## Summary of computed volume per atom, product of resistivity and mean free path and Drude plasma energy for crystals of space group I4/mmm that contain germanium

For 10 crystals of space group I4/mmm that contain germanium, the volume per atom, product of resistivity and mean free path and Drude plasma energy were calculated with PBEsol using VASP. The results are given in the table below.

```
crystal,volume per atom (Å³),resistivity × mean free path (×10⁻¹⁶ Ω m²),Drude plasma energy (eV)
Cu3Ge,12.26,9.31,7.149
CaNi2Ge2,16.10,9.55,5.312
TiGe2,16.72,10.66,5.184
TaGe3,16.79,7.34,6.671
LaNi2Ge2,16.88,11.64,4.527
SrCo2Ge2,16.93,19.07,3.497
CaCu2Ge2,16.95,12.34,6.006
YRh2Ge2,17.08,15.94,4.100
SrCu2Ge2,18.01,12.65,5.859
SrGe4,22.25,11.50,6.430
```

When the crystals were compared pairwise, the one with the higher Drude plasma energy usually had the smaller product of resistivity and mean free path. The trend was broken by CaCu2Ge2 and TiGe2: although the Drude plasma energy was higher for CaCu2Ge2 (6.006 eV) than for TiGe2 (5.184 eV), the product of resistivity and mean free path of CaCu2Ge2 was larger, at 12.34 ×10⁻¹⁶ Ω m² against 10.66 ×10⁻¹⁶ Ω m². Another exception concerned SrCu2Ge2 and LaNi2Ge2. The Drude plasma energy of SrCu2Ge2, 5.859 eV, was higher than the 4.527 eV of LaNi2Ge2, whereas its product of resistivity and mean free path, 12.65 ×10⁻¹⁶ Ω m², was larger than the 11.64 ×10⁻¹⁶ Ω m² found for LaNi2Ge2. Of the crystals in the table, SrCo2Ge2 had the largest product of resistivity and mean free path (19.07 ×10⁻¹⁶ Ω m²) and TaGe3 the smallest product of resistivity and mean free path (7.34 ×10⁻¹⁶ Ω m²). The mean product of resistivity and mean free path was 14.41 ×10⁻¹⁶ Ω m² among the 3 crystals that contain strontium and 10.97 ×10⁻¹⁶ Ω m² among those that did not.